**The mean nearest-neighbour distance and shear modulus of selected crystals of two elements, as calculated**

The table below collects the mean nearest-neighbour distance and shear modulus for 10 crystals of two elements. Every value comes from a PBEsol calculation carried out in SIESTA.

```
crystal           mean nearest-neighbour distance (Å)  shear modulus (GPa)
GaN (rock salt)                                 2.125               160.91
Ge7C (P-43m)                                    2.244                48.33
ZnS (R3m)                                       2.315                32.95
InP (R-3m)                                      2.402                30.96
VMn (CsCl type)                                 2.461               136.73
TaMo (Cmmm)                                     2.735                85.84
AgHg (CsCl type)                                2.879                20.44
Li3Mg (Fm-3m)                                   2.961                 7.08
LiMg3 (Fm-3m)                                   3.020                21.49
CsCl (rock salt)                                3.401                10.35
```

A larger mean nearest-neighbour distance mostly goes together with a lower shear modulus in this set, with some exceptions. One departure from this trend is VMn: its mean nearest-neighbour distance of 2.461 Å is larger than that of Ge7C (2.244 Å), yet its shear modulus, 136.73 GPa, is higher than the 48.33 GPa of Ge7C. The shear modulus ranges from 7.08 GPa for Li3Mg up to 160.91 GPa for GaN.